The following table contains calculated mean nearest-neighbour distance and surface energy for 16 films that contain aluminium. All calculations used SevenNet-0 and were run in SevenNet 0.13.0.

```
crystal,crystal structure,film,mean nearest-neighbour distance (Å),surface energy (J/m²)
GaAlSb2(11-20),R3m,4.3 Å,2.639,0.328
Al3Ga2Sb5(11-20),R3m,6.6 Å,2.660,0.400
AlGa2SbAs2(11-20),P3m1,8.3 Å,2.486,0.447
BaAl4(100),I4/mmm,9.1 Å,2.855,0.568
Al3Ag(010),C2/m,7.4 Å,2.719,0.640
Al3Cu(111),Cu3Au type,4.5 Å,2.596,0.675
Al2CuAg(11-20),R3m,7.2 Å,2.572,0.930
AlPd(110),CsCl type,6.5 Å,2.612,1.016
Al4CuRu(101),P4/mmm,6.7 Å,2.466,1.069
ThAlRh(10-10),P-62m,6.1 Å,2.683,1.124
YAlO3(11-20),R-3c,7.9 Å,1.946,1.198
AlBN2(010),Cm,8.2 Å,1.569,1.286
Li3Al2GaO6(100),C2/m,4.3 Å,1.799,1.717
AlNi(100),C2/m,21.4 Å,2.434,1.880
VMn2Al(110),Heusler,8.1 Å,2.459,2.244
Sc2AlN3(10-10),P-3m1,8.1 Å,2.017,2.516
```

BaAl4(100) shows the largest mean nearest-neighbour distance of all entries, 2.855 Å. At the other end of the range lies AlBN2(010), with 1.569 Å. In most cases, a crystal whose surface energy is higher has a mean nearest-neighbour distance that is smaller.

ThAlRh(10-10) and AlGa2SbAs2(11-20) depart from this trend: ThAlRh(10-10) has the higher surface energy (1.124 J/m² against 0.447 J/m²), yet its mean nearest-neighbour distance is larger (2.683 Å against 2.486 Å). A comparison of BaAl4(100) with GaAlSb2(11-20) gives a further counter-example. Despite its higher surface energy (0.568 J/m², against 0.328 J/m² for GaAlSb2(11-20)), BaAl4(100) shows a mean nearest-neighbour distance of 2.855 Å, which is larger than the value of 2.639 Å obtained for GaAlSb2(11-20).